The following table gives the change in volume per atom and distance to the site's neighbours of 14 point defects in crystals that contain silicon. Every value in it was calculated with AM05 in VASP.

```
crystal     crystal structure                      defect  change in volume (%)  mean distance to neighbours (Å)
YSi2                   P6/mmm                      25% Ge                 3.578                           2.3927
SiGe2                    C2/m   B-doped, cell of 24 atoms                −4.207                           2.1336
SrSi2                  P4_132                    6.25% Ge                 0.790                           2.4442
SiGe3                    C2/m  In-doped, cell of 32 atoms                 1.812                           2.5645
HfReSi                  P-62m                    11.1% Ga                 0.489                           2.6912
PdPtRu2Si4                 Pm                      25% Zn                 3.758                           2.6167
SiGe7                     R3m   P-doped, cell of 32 atoms                 0.831                           2.4545
Si                    diamond                     6.25% P                −1.492                           2.3554
Co2SiGe                  P2_1                    12.5% Sb                 2.713                           2.6693
CoNiSi4                  R-3m                      25% Ge                 4.194                           2.3543
Si3Ge5                     Cm   P-doped, cell of 32 atoms                −0.565                           2.3902
CoSi2                fluorite                      25% Pd                 5.613                           2.4326
LaIrSi3                  I4mm                    16.7% Al                 1.907                           2.6170
SiGe2Pb                 P-4m2                    12.5% Ga                −2.192                           2.4598
```

If we sort the table by distance to the site's neighbours, B-doped SiGe2 comes at one end with 2.1336 Å and HfReSi with 11.1% Ga at the other with 2.6912 Å. If there is a connection between distance to the site's neighbours and change in volume per atom in these crystals, the table does not show it clearly. A near match in distance to the site's neighbours, 2.3554 Å for Si with 6.25% P and 2.3543 Å for CoNiSi4 with 25% Ge, does not carry over to the change in volume per atom, which is −1.492 % and 4.194 %.